# Table of density of states near the Fermi level and defect formation energy for point defects in crystals that contain silicon

This entry lists 11 point defects in crystals that contain silicon together with their density of states near the Fermi level and defect formation energy, which I obtained from r2SCAN calculations in GPAW 26.7.0.

| crystal | crystal structure | defect | DOS within 0.4 eV of the Fermi level (states/eV per atom) | defect formation energy (eV) |
|---|---|---|---|---|
| Si2Ge3C | P3m1 | C-on-Si antisite (site 1 of 2), cell of 24 atoms | 0.09 | 1.210 |
| W2MoSi6 | Fmmm | Si-on-W antisite, cell of 27 atoms | 0.21 | 5.128 |
| Co3NiSi8 | Pm-3m | Si-on-Co antisite, cell of 24 atoms | 0.22 | 3.106 |
| Ti3TaSi4 | Pmmm | N interstitial, cell of 33 atoms | 0.53 | 0.562 |
| Ti2Ag2SiGe | Pmn2_1 | Si-on-Ag antisite (next to 2 Ag, 3 Ge, 1 Si and 6 Ti), cell of 24 atoms | 0.59 | 0.239 |
| Si5Ge4Sn3C4 | P3m1 | Sn vacancy (next to 3 C), cell of 47 atoms | 0.19 | 1.661 |
| WMoSi4 | Cmmm | Mo vacancy, cell of 35 atoms | 0.12 | 3.868 |
| Li2Si | R-3m | Li vacancy (11-fold site), cell of 23 atoms | 0.17 | 0.821 |
| TiSi2 | Cmcm | Si-on-Ti antisite, cell of 30 atoms | 0.28 | 3.303 |
| Si4GeSn3 | P3m1 | Si vacancy (site 3 of 4), cell of 31 atoms | 0.13 | 1.958 |
| Si3C | P3m1 | Si vacancy (next to 1 C), cell of 35 atoms | 0.11 | -0.751 |

I see no clear relation between the defect formation energy and the density of states near the Fermi level in this table. Averaged over the 3 crystals that contain titanium, the density of states near the Fermi level is 0.47 states/eV per atom. For the rest it is 0.15 states/eV per atom. For the defect energies I assume neutral defects and atoms exchanged with the pure elements.